## Films with (10-10) faces: surface energy and ionisation energy

Each row of the table belongs to one of 16 films with (10-10) faces and gives surface energy and ionisation energy, calculated with r2SCAN in VASP.

```
crystal               crystal structure    film  surface energy (J/m²)  ionisation energy (eV)
GaIn5N6(10-10)                     P31m  15.6 Å                    1.6                   5.346
Al2Ga3SbAs3N3(10-10)               P31m   5.1 Å                    0.3                   4.634
InSb(10-10)                    wurtzite  15.9 Å                    0.4                   4.717
Zn2CdHg3Se3S3(10-10)               P31m  12.4 Å                    0.3                   5.922
H4NF(10-10)                      P6_3mc   3.8 Å                    0.2                   6.970
AlInO3(10-10)                  P6_3/mmc   8.5 Å                    1.1                   5.873
Mg4PBr5(10-10)                    P-62m  20.4 Å                    0.1                   5.668
InAs(10-10)                    wurtzite   3.7 Å                    0.4                   5.270
Ga2InP3(10-10)                   P6_3mc  10.2 Å                    0.7                   5.255
CdS(10-10)                    NiAs type   6.6 Å                    0.5                   5.913
Pb6Te5Se(10-10)                   P-3m1   3.9 Å                    0.4                   4.630
MgO(10-10)                     wurtzite  14.3 Å                    1.5                   5.628
BP(10-10)                      wurtzite  13.8 Å                    1.6                   5.093
ZrHfC2(10-10)                      R-3m   3.8 Å                    2.9                   3.654
AlGa5N6(10-10)                     P31m  14.3 Å                    2.0                   6.111
MgPb3S4(10-10)                     R-3m   3.5 Å                    0.5                   4.486
```

Comparing the surface energy with the ionisation energy row by row gives no clear pattern.